### Table of crystals that contain bismuth with their effective electron mass and effective hole mass

The following table collects calculated effective electron mass and effective hole mass for 9 crystals that contain bismuth. We obtain them with PBE in CP2K 2026.2.

```
crystal       structure  electron mass (mₑ)  hole mass (mₑ)
YScAlBiO6            R3               1.360           3.003
CsBi             P2_1/c               0.521           0.483
CrAgMoBiO8          I-4               1.630           6.385
La2FeBiO6           R-3               0.872           0.910
GaIn2BiSe6           R3               0.238           0.557
Cs2InBiBrCl5       I4mm               0.286           0.178
KGe2BiP4            I-4               0.226           0.605
YBiTeO2            I4mm               0.183           0.369
CrBi2O6           I-42m               1.090           2.760
```

The effective electron mass and the effective hole mass tend to rise together: a larger effective electron mass usually comes with a larger effective hole mass. CsBi runs against this tendency: its effective electron mass is larger than that of KGe2BiP4 (0.521 mₑ against 0.226 mₑ), yet its effective hole mass is smaller (0.483 mₑ against 0.605 mₑ).